Minimum direct gaps of crystals of space group R3 that contain oxygen

Table of minimum direct gaps, calculated with PBE0 in VASP 6.6.1, covering 16 crystals of space group R3 that contain oxygen. Before these runs the structures were relaxed with a different method, PBEsol. Unlike the other columns, the mean atomic mass follows from the formula alone. Bear in mind that some of these crystals exist only on paper. Calculations like these do not show whether they can be made.

```
crystal	minimum direct gap (eV)	mean atomic mass (u)
Mg2TiGeO6	5.831	26.5
AlGa2InO6	5.401	37.7
ScGa3O6	5.856	35.0
Y3ScO6	6.908	40.8
NaLiBi2O6	2.337	54.4
Sc2AlBiO6	4.391	42.2
Cd2GeSnO6	3.228	51.2
Li2NbBiO6	3.797	41.2
ZnCdSi2O6	5.776	33.0
Ga2InBiO6	4.706	55.9
Sc2AlInO6	6.289	32.8
Li2VBiO6	3.321	37.0
ScGa2InO6	5.446	39.5
Sc2AlGaO6	7.336	28.3
ZrTiZn2O6	5.253	36.6
HfZn2GeO6	5.545	47.8
```

Of all entries, Sc2AlGaO6 shows the largest minimum direct gap (7.336 eV) and NaLiBi2O6 the smallest (2.337 eV). In crystals whose mean atomic mass is higher, the minimum direct gap is mostly smaller. The trend fails for HfZn2GeO6 and Li2VBiO6. Although the mean atomic mass of HfZn2GeO6 is higher (47.8 u, against 37.0 u), its minimum direct gap is larger, at 5.545 eV against 3.321 eV. A further case: mean atomic mass is 40.8 u for Y3ScO6 and 33.0 u for ZnCdSi2O6, so Y3ScO6 has the higher mean atomic mass. Even so, the minimum direct gap of Y3ScO6 (6.908 eV) is larger than that of ZnCdSi2O6 (5.776 eV).